### Calculated degree of spin polarisation near the Fermi level and density of states near the Fermi level for crystals of three elements

For 13 crystals of three elements I calculated the degree of spin polarisation near the Fermi level and density of states near the Fermi level with LDA, using GPAW, and collected the results below. The crystal structures were relaxed with rev-vdW-DF2 beforehand.

| crystal | structure | degree of spin polarisation (%) | DOS within 0.2 eV of the Fermi level (states/eV per atom) |
|---|---|---|---|
| VReSe4 | P-6m2 | 6.63 | 0.94 |
| FeCuO4 | Amm2 | 20.58 | 0.85 |
| NbFeTe4 | P2/m | 24.80 | 0.63 |
| MnSeS | P2/m | 24.92 | 0.62 |
| Fe2PCl | P4mm | 27.49 | 0.73 |
| VCoTe4 | P-6m2 | 28.99 | 0.74 |
| NbFeS4 | P2/m | 34.23 | 0.58 |
| NbFeSe4 | P2/m | 44.13 | 0.54 |
| FeClO | Pmmn | 45.70 | 1.23 |
| MnPSe3 | R-3 | 60.14 | 0.44 |
| HfVTe4 | P2/m | 63.59 | 0.61 |
| CdFeO2 | P4/mmm | 63.76 | 0.56 |
| VSbS3 | P3m1 | 89.11 | 0.35 |

As a rule, though with exceptions, the density of states near the Fermi level is lower where the degree of spin polarisation near the Fermi level is higher. Compare FeClO and NbFeTe4: FeClO has a degree of spin polarisation near the Fermi level of 45.70 % and NbFeTe4 one of 24.80 %, so FeClO has the higher degree of spin polarisation near the Fermi level. Its density of states near the Fermi level is higher, though: 1.23 states/eV per atom for FeClO, 0.63 states/eV per atom for NbFeTe4. The degree of spin polarisation near the Fermi level runs from 6.63 % for VReSe4 up to 89.11 % for VSbS3. Going down the group in NbFeS4 34.23 %, NbFeSe4 44.13 %, NbFeTe4 24.80 %, the degree of spin polarisation near the Fermi level doesn't move in one direction all the way.